For 8 crystals of space group R-3m, the table gives the formation energy and band gap. The values come from calculations with revTPSS, carried out in VASP.

| crystal | formation energy (eV/atom) | band gap (eV) |
|---|---|---|
| K2CdSe2O6 | −1.26 | 3.976 |
| Rb2CdSe2O6 | −1.26 | 3.965 |
| Cs2CdSe2O6 | −1.26 | 3.923 |
| Na2CdSe2O6 | −1.17 | 3.881 |
| Al4NiPtRu2 | −0.78 | 0.000 |
| CoPt | 0.03 | 0.000 |
| InSn | −0.06 | 0.000 |
| CoRh | 0.09 | 0.000 |

The series Na2CdSe2O6 3.881 eV, K2CdSe2O6 3.976 eV, Rb2CdSe2O6 3.965 eV, Cs2CdSe2O6 3.923 eV replaces one element by its heavier homologues. The band gap shows no steady trend along it. Where the formation energy is higher, the band gap is usually smaller. A mean band gap of 3.936 eV holds for the 4 crystals that contain selenium. The rest have a mean of 0.000 eV. Calculations of this kind do not show whether all of these crystals can be made. Some of them exist only on paper.